Computed band gap, surface energy and ionisation energy across films that contain barium

Each of the 6 films that contain barium in the table was calculated with PBE in Quantum ESPRESSO 7.5, and the rows give the resulting band gap, surface energy and ionisation energy.

```
crystal        crystal structure   film  band gap (eV)  surface energy (J/m²)  ionisation energy (eV)
BaSrF4(11-20)               R-3m  8.6 Å          5.466                   0.41                    6.47
Ba2SO(11-20)                P3m1  9.2 Å          2.140                   0.17                    3.89
BaCuP(11-20)            P6_3/mmc  4.2 Å          0.839                   0.58                    2.76
BaO(110)               rock salt  9.9 Å          1.341                   0.80                    2.63
BaCl2(010)                  Pnma  4.7 Å          5.740                   0.12                    7.86
Ba2InBi(110)                Amm2  7.2 Å          0.176                   0.35                    2.76
```

The largest band gap in this set belongs to BaCl2(010) (5.740 eV) and the smallest to Ba2InBi(110) (0.176 eV). As a rule, where the band gap is larger, the ionisation energy is higher too. Compare BaO(110) with Ba2InBi(110): although BaO(110) has the larger band gap, 1.341 eV as opposed to 0.176 eV, its ionisation energy (2.63 eV) is lower than that of Ba2InBi(110) (2.76 eV).